**Results for crystals of two elements: effective hole mass, band gap and effective electron mass**

Values of effective hole mass, band gap and effective electron mass for 10 crystals of two elements are given below. They were calculated with GPAW at the GLLB-SC level. Before these calculations, all structures had been relaxed with PBE. The mean atomic mass needs no calculation. It is fixed by the formula.

| crystal | structure | hole mass (mₑ) | mean atomic mass (u) | band gap (eV) | electron mass (mₑ) |
|---|---|---|---|---|---|
| ZrO2 | Pbcn | 2.6 | 41.07 | 7.4 | 1.481 |
| GeO2 | P4_12_12 | 3.2 | 34.88 | 6.1 | 0.538 |
| BN | wurtzite | 0.7 | 12.41 | 7.8 | 0.430 |
| WO3 | P6/mmm | 1.9 | 57.96 | 2.1 | 0.398 |
| Li3Sb | Fm-3m | 0.3 | 35.65 | 1.7 | 0.357 |
| AlP | zinc blende | 0.4 | 28.98 | 2.8 | 0.340 |
| Si5Ge3 | P-43m | 0.2 | 44.79 | 0.9 | 0.322 |
| Si9Pb | I-4 | 0.2 | 46.00 | 0.9 | 0.274 |
| Ga2Se3 | Cc | 0.4 | 75.27 | 2.0 | 0.177 |
| GaN | P6_3/mmc | 0.5 | 41.87 | 2.2 | 0.171 |

- The mean band gap is 5.2 eV for crystals that contain oxygen, of which there are 3. For the rest it is 2.6 eV.
- Crystals with a larger band gap mostly have a larger effective hole mass as well.
- The tendency does not hold for BN and GeO2. Here BN has the larger band gap, 7.8 eV against 6.1 eV, but a smaller effective hole mass, 0.7 mₑ against 3.2 mₑ.